Calculated density of states near the Fermi level and work function of films that contain hafnium

This table collects the calculated density of states near the Fermi level and work function of 7 films that contain hafnium. All values come from PBEsol calculations carried out in GPAW. Each structure had first been relaxed with PBE.

| crystal | crystal structure | film | DOS within 0.2 eV of the Fermi level (states/eV per atom) | work function (eV) |
|---|---|---|---|---|
| HfSi(10-10) | NiAs type | 12.9 Å | 0.273 | 4.551 |
| HfNbC2(11-20) | R-3m | 9.7 Å | 0.374 | 3.729 |
| HfN(001) | rock salt | 4.5 Å | 0.485 | 2.934 |
| HfTaSi(010) | Amm2 | 5.3 Å | 0.658 | 4.002 |
| HfMoP2(010) | Imm2 | 6.8 Å | 0.672 | 4.658 |
| Hf2S(10-10) | P6_3/mmc | 11.7 Å | 0.750 | 3.980 |
| Hf2Cu(001) | I4/mmm | 11.2 Å | 1.809 | 4.050 |

The largest work function in the table belongs to HfMoP2(010), at 4.658 eV, and the smallest to HfN(001), at 2.934 eV. There is no evident connection here between work function and density of states near the Fermi level. With work functions of 4.002 eV and 4.050 eV, HfTaSi(010) and Hf2Cu(001) are hardly distinguishable by work function, yet the density of states near the Fermi level is 0.658 states/eV per atom for the one and 1.809 states/eV per atom for the other.